The table lists 9 crystals of space group P3m1 with their density, formation energy and mean nearest-neighbour distance, calculated with r2SCAN in VASP 6.6.1. The mean atomic mass is not a result of the calculations. It follows from the formula.

```json
[
  {"crystal": "TiSiSn2O8", "density (g/cm³)": 2.5, "formation energy (eV/atom)": -2.23, "mean nearest-neighbour distance (Å)": 1.738, "mean atomic mass (u)": 37},
  {"crystal": "ZrHfSiN3", "density (g/cm³)": 9.0, "formation energy (eV/atom)": -1.18, "mean nearest-neighbour distance (Å)": 2.078, "mean atomic mass (u)": 57},
  {"crystal": "MgZnTe2", "density (g/cm³)": 4.6, "formation energy (eV/atom)": -0.79, "mean nearest-neighbour distance (Å)": 2.689, "mean atomic mass (u)": 86},
  {"crystal": "TiNb3Si2C6", "density (g/cm³)": 4.9, "formation energy (eV/atom)": -0.15, "mean nearest-neighbour distance (Å)": 1.988, "mean atomic mass (u)": 38},
  {"crystal": "Al3Sb2N", "density (g/cm³)": 4.2, "formation energy (eV/atom)": -0.08, "mean nearest-neighbour distance (Å)": 2.292, "mean atomic mass (u)": 56},
  {"crystal": "AlBSb2", "density (g/cm³)": 4.9, "formation energy (eV/atom)": 0.24, "mean nearest-neighbour distance (Å)": 2.414, "mean atomic mass (u)": 70},
  {"crystal": "CuAgSn2", "density (g/cm³)": 8.2, "formation energy (eV/atom)": 0.27, "mean nearest-neighbour distance (Å)": 2.751, "mean atomic mass (u)": 102},
  {"crystal": "WMoC2", "density (g/cm³)": 10.1, "formation energy (eV/atom)": 0.39, "mean nearest-neighbour distance (Å)": 1.974, "mean atomic mass (u)": 76},
  {"crystal": "Si7C9", "density (g/cm³)": 3.1, "formation energy (eV/atom)": 0.50, "mean nearest-neighbour distance (Å)": 1.761, "mean atomic mass (u)": 19}
]
```

Of all entries, Si7C9 has the highest formation energy (0.50 eV/atom) and TiSiSn2O8 has the lowest (-2.23 eV/atom). Sorting the crystals by density gives no clear pattern in their formation energy. A mean formation energy of 0.25 eV/atom holds for the 3 crystals that contain carbon, against -0.63 eV/atom for the rest.